None of the numbers below were measured. The densities of states near the Fermi level of these 10 crystals of space group P6_3/mmc that contain carbon were calculated with LAK in VASP. The crystal structures were relaxed beforehand with r2SCAN, a different method from the one used for these values. Unlike the other properties, the mean atomic mass needs no calculation beyond simple arithmetic, since it comes straight from the formula.

| crystal | DOS within 0.2 eV of the Fermi level (states/eV per atom) | mean atomic mass (u) |
|---|---|---|
| Hf2TlC | 0.221 | 143 |
| Hf2InC | 0.230 | 121 |
| Nb2PbC | 0.420 | 101 |
| Nb2SnC | 0.407 | 79 |
| Nb2InC | 0.424 | 78 |
| Nb2GeC | 0.329 | 68 |
| Nb2GaC | 0.409 | 67 |
| Nb3C2 | 0.578 | 61 |
| Nb2AlC | 0.359 | 56 |
| NbC | 0.212 | 52 |

No crystal in the table exceeds the density of states near the Fermi level of Nb3C2, at 0.578 states/eV per atom, and none falls below that of NbC, at 0.212 states/eV per atom. Whatever the mean atomic mass, the density of states near the Fermi level seems to go its own way in this table. Down the group, the density of states near the Fermi level climbs steadily: Nb2AlC 0.359 states/eV per atom, Nb2GaC 0.409 states/eV per atom, Nb2InC 0.424 states/eV per atom.